These are my PBE results from the unnamed code for 7 crystals of space group P-6m2, listing the Poisson's ratio and bulk modulus of each.

| crystal | Poisson's ratio | bulk modulus (GPa) |
|---|---|---|
| RhRu3 | 0.263 | 296 |
| HfNbN2 | 0.259 | 282 |
| HfVN2 | 0.280 | 270 |
| LuGaIn2O6 | 0.341 | 148 |
| Sc2InCuO4 | 0.308 | 121 |
| Al2InCuO4 | 0.271 | 154 |
| HfWSi2 | 0.293 | 157 |

In general, the bulk modulus goes down as the Poisson's ratio goes up. Where the Poisson's ratio is higher, the bulk modulus tends to be lower. It doesn't hold for every pair. For RhRu3 I get a Poisson's ratio of 0.263 and a bulk modulus of 296 GPa, for HfNbN2 a Poisson's ratio of 0.259 and a bulk modulus of 282 GPa, so RhRu3 has the higher Poisson's ratio but its bulk modulus is higher. LuGaIn2O6 has the highest Poisson's ratio in the table at 0.341, and HfNbN2 has the lowest Poisson's ratio at 0.259. The mean Poisson's ratio is 0.307 among the 3 crystals that contain indium, against 0.274 among those that don't.